What follows are the calculated bulk modulus and transverse speed of sound of 9 crystals of three elements. The method was PET-MAD-S 1.6+D3(BJ), and the program was UPET.

| crystal | bulk modulus (GPa) | transverse speed of sound (km/s) |
|---|---|---|
| Hg4TeSe3 (P-43m) | 46 | 1.2 |
| Cd2TeSe (Pmn2_1) | 44 | 1.5 |
| Cs7KF8 (Fm-3m) | 26 | 1.6 |
| ZnCd2Te3 (Cm) | 43 | 1.7 |
| TaNbSb2 (Imm2) | 123 | 2.3 |
| Ga4SbAs3 (Amm2) | 62 | 2.6 |
| AgSbO3 (Fd-3m) | 143 | 3.2 |
| MgGeO3 (R-3) | 186 | 4.7 |
| Si2SnN4 (Imma) | 263 | 6.0 |

- The transverse speed of sound is highest for Si2SnN4 (6.0 km/s) and lowest for Hg4TeSe3 (1.2 km/s).
- There is a clear tendency here. The bulk modulus is usually higher when the transverse speed of sound is higher.
- The tendency does not hold for Cs7KF8 and Hg4TeSe3. Of the two, Cs7KF8 has the higher transverse speed of sound, at 1.6 km/s compared with 1.2 km/s. But its bulk modulus of 26 GPa is lower than the 46 GPa of Hg4TeSe3.
- On average, the transverse speed of sound is 1.5 km/s for the 3 crystals that contain tellurium. For the rest, it is 3.4 km/s.